**Results for crystals that contain tin: elastic constant C33, elastic constant C12 and mean nearest-neighbour distance**

The table gives elastic constant C33, elastic constant C12 and mean nearest-neighbour distance of 14 crystals that contain tin. These are calculated values, obtained with SevenNet-0 in SevenNet 0.13.0.

| crystal | structure | C33 (GPa) | C12 (GPa) | mean nearest-neighbour distance (Å) |
|---|---|---|---|---|
| Cu2SnPbTe4 | I-4 | 42.5 | 34 | 2.704 |
| NaFeSn | P6_3/mmc | 59.0 | 28 | 2.856 |
| Ag2SnF6 | P-31m | 68.1 | 42 | 2.125 |
| Si4GeSn3 | R3 | 80.5 | 41 | 2.515 |
| Mg2SnF6 | P-62m | 90.0 | 51 | 2.075 |
| Au5PdSn6 | P-3m1 | 95.3 | 66 | 2.845 |
| ZnHgSn2O6 | R3 | 134.0 | 128 | 2.095 |
| AlInGeSnO6 | R3 | 142.5 | 119 | 1.987 |
| MgCdSn2O6 | R3 | 170.2 | 120 | 2.086 |
| MgHfZnSnO6 | R3 | 231.0 | 124 | 2.039 |
| Mg4GeSnO8 | P3m1 | 287.3 | 75 | 1.926 |
| ZrHfGeSnO8 | I-4 | 292.0 | 286 | 1.948 |
| Zr3Sn3N8 | R-3m | 292.2 | 135 | 2.144 |
| Si5SnC6 | P3m1 | 381.0 | 117 | 1.916 |

In most cases, a higher elastic constant C33 goes with a higher elastic constant C12. An exception: Mg4GeSnO8 has a higher elastic constant C33 than ZnHgSn2O6 (287.3 GPa, 134.0 GPa), but a lower elastic constant C12 (75 GPa, 128 GPa). Si5SnC6 and MgHfZnSnO6 are another exception. Si5SnC6 has the higher elastic constant C33 (381.0 GPa against 231.0 GPa), but its elastic constant C12 is lower (117 GPa against 124 GPa). The elastic constant C33 ranges from 42.5 GPa for Cu2SnPbTe4 to 381.0 GPa for Si5SnC6. The elastic constant C33 of Mg4GeSnO8 is 287.3 GPa, close to the 292.0 GPa of ZrHfGeSnO8. The elastic constant C12 is not close: 75 GPa for Mg4GeSnO8, 286 GPa for ZrHfGeSnO8. Caveat: a calculated result does not mean the crystal can be made. Some of these crystals exist only on paper.